# Calculated maximum zone-centre phonon frequency without LO shift, Grüneisen parameter, heat capacity at 300 K and formation energy of crystals that contain titanium

The table below collects the calculated maximum zone-centre phonon frequency without LO shift, Grüneisen parameter, heat capacity at 300 K and formation energy of 15 crystals that contain titanium, obtained with PBEsol in VASP.

<table>
<tr><th>crystal</th><th>structure</th><th>max. phonon at Γ, no LO shift (cm⁻¹)</th><th>Grüneisen parameter at 300 K</th><th>isobaric heat capacity at 300 K (J/(K·mol of atoms))</th><th>formation energy (eV/atom)</th></tr>
<tr><td>Ti2PtW</td><td>P4/mmm</td><td>283.7</td><td>1.854</td><td>24.0</td><td>−0.545</td></tr>
<tr><td>TiMo</td><td>CsCl type</td><td>248.9</td><td>1.842</td><td>24.9</td><td>−0.049</td></tr>
<tr><td>Ti2VC3</td><td>I4/mmm</td><td>700.3</td><td>1.830</td><td>17.5</td><td>−0.781</td></tr>
<tr><td>Ti3Pt</td><td>Pm-3n</td><td>315.0</td><td>1.806</td><td>24.4</td><td>−0.679</td></tr>
<tr><td>TiTaNb2</td><td>Heusler</td><td>209.9</td><td>1.742</td><td>25.5</td><td>0.034</td></tr>
<tr><td>Ti2CN</td><td>P4/mmm</td><td>609.0</td><td>1.730</td><td>17.8</td><td>−1.458</td></tr>
<tr><td>HfTi2N3</td><td>I4/mmm</td><td>621.3</td><td>1.726</td><td>19.3</td><td>−1.943</td></tr>
<tr><td>Zr2TiC3</td><td>I4/mmm</td><td>687.5</td><td>1.664</td><td>18.8</td><td>−0.855</td></tr>
<tr><td>Ti2RuMo</td><td>P4/mmm</td><td>331.6</td><td>1.648</td><td>23.7</td><td>−0.418</td></tr>
<tr><td>TiRhSb</td><td>half-Heusler</td><td>233.8</td><td>1.623</td><td>23.4</td><td>−0.846</td></tr>
<tr><td>NaTiO2</td><td>R-3m</td><td>595.0</td><td>1.612</td><td>21.1</td><td>−2.558</td></tr>
<tr><td>MgTiSe3</td><td>R-3</td><td>300.0</td><td>1.550</td><td>24.1</td><td>−1.091</td></tr>
<tr><td>TiB</td><td>Pnma</td><td>787.3</td><td>1.292</td><td>18.0</td><td>−0.887</td></tr>
<tr><td>Ti3CdC</td><td>Pm-3m</td><td>673.2</td><td>1.281</td><td>21.5</td><td>−0.509</td></tr>
<tr><td>TiN</td><td>zinc blende</td><td>567.6</td><td>0.816</td><td>18.7</td><td>−1.575</td></tr>
</table>

- Broadly, the heat capacity at 300 K and the maximum zone-centre phonon frequency without LO shift move in opposite directions, with some exceptions.
- One exception is Ti3Pt: its heat capacity at 300 K is higher than that of TiRhSb (24.4 J/(K·mol of atoms) against 23.4 J/(K·mol of atoms)), yet its maximum zone-centre phonon frequency without LO shift, 315.0 cm⁻¹, is higher than that of TiRhSb, 233.8 cm⁻¹.
- On average, the maximum zone-centre phonon frequency without LO shift is 667.5 cm⁻¹ for the 4 crystals that contain carbon, against 408.6 cm⁻¹ for the rest.